Crystals that contain nitrogen and their calculated degree of spin polarisation near the Fermi level, density of states near the Fermi level and net spin moment per atom

For 7 crystals that contain nitrogen, the degree of spin polarisation near the Fermi level, density of states near the Fermi level and net spin moment per atom given here were obtained from PBEsol calculations carried out with GPAW. The crystal structures used here had been relaxed beforehand with PBE. The mean atomic mass needs no calculation of the crystal and is obtained from the formula alone.

| crystal | structure | degree of spin polarisation (%) | mean atomic mass (u) | DOS within 0.2 eV of the Fermi level (states/eV per atom) | net moment per atom (μB) |
|---|---|---|---|---|---|
| TaCrN2 | Imm2 | 16.90 | 65.24 | 0.58 | 0.0 |
| Ta2Cr3CN4 | P3m1 | 15.74 | 58.59 | 0.53 | 0.0 |
| MnMo3N4 | P2/m | 0.83 | 49.85 | 0.58 | 0.2 |
| Mn3ZnN | Pm-3m | 18.84 | 48.84 | 0.81 | 0.8 |
| Mn2Co2N | Cmmm | 29.94 | 48.35 | 0.73 | 1.4 |
| Fe4N | P-43m | 40.52 | 47.48 | 1.31 | 1.7 |
| RbAlCuN2 | P-4m2 | 16.80 | 40.80 | 0.63 | 0.1 |

In general, a higher density of states near the Fermi level goes along with a larger net spin moment per atom in this set. The tendency does not hold for every pair. Mn3ZnN has the higher density of states near the Fermi level (0.81 states/eV per atom against 0.73 states/eV per atom for Mn2Co2N), yet its net spin moment per atom of 0.8 μB is smaller than that of Mn2Co2N, at 1.4 μB.